The table lists the band gap, mean nearest-neighbour distance and density of states near the Fermi level of 12 crystals of space group Cm that contain nitrogen, calculated at the PBEsol level with VASP 6.6.1. The mean atomic mass listed in the table is derived from the composition rather than from the calculations.

| crystal | mean atomic mass (u) | band gap (eV) | mean nearest-neighbour distance (Å) | DOS within 0.2 eV of the Fermi level (states/eV per atom) |
|---|---|---|---|---|
| AlGa3InAs4N | 66.5 | 0.0 | 2.28 | 0.0 |
| Ta2NbN3 | 82.8 | 0.0 | 2.21 | 0.1 |
| TaMo2CN2 | 68.8 | 0.0 | 2.17 | 0.3 |
| VW3MoC4N | 76.0 | 0.0 | 2.15 | 0.2 |
| AlGa3Sb2N2 | 63.5 | 0.0 | 2.14 | 0.2 |
| Ti2TaN3 | 53.1 | 0.0 | 2.14 | 0.7 |
| TiNbMo2N4 | 48.6 | 0.0 | 2.08 | 0.4 |
| Ga4AsN3 | 49.5 | 0.0 | 2.02 | 0.1 |
| VSb3N5 | 54.0 | 0.0 | 1.99 | 0.3 |
| AlBSbN | 43.4 | 0.0 | 1.87 | 0.3 |
| GaBPN | 31.4 | 0.0 | 1.79 | 0.1 |
| AlBPN | 20.7 | 0.0 | 1.79 | 0.1 |

The mean nearest-neighbour distance generally follows the mean atomic mass, being larger in crystals whose mean atomic mass is higher. A counterexample is given by VW3MoC4N and AlGa3InAs4N. With a mean atomic mass of 76.0 u, VW3MoC4N exceeds AlGa3InAs4N (66.5 u) in this respect, but its mean nearest-neighbour distance, 2.15 Å, is smaller than the 2.28 Å found for AlGa3InAs4N. A comparable exception arises for VSb3N5 and TiNbMo2N4. The higher mean atomic mass belongs to VSb3N5 (54.0 u, compared with 48.6 u for TiNbMo2N4), but the mean nearest-neighbour distance of VSb3N5, 1.99 Å, is smaller than that of TiNbMo2N4, 2.08 Å.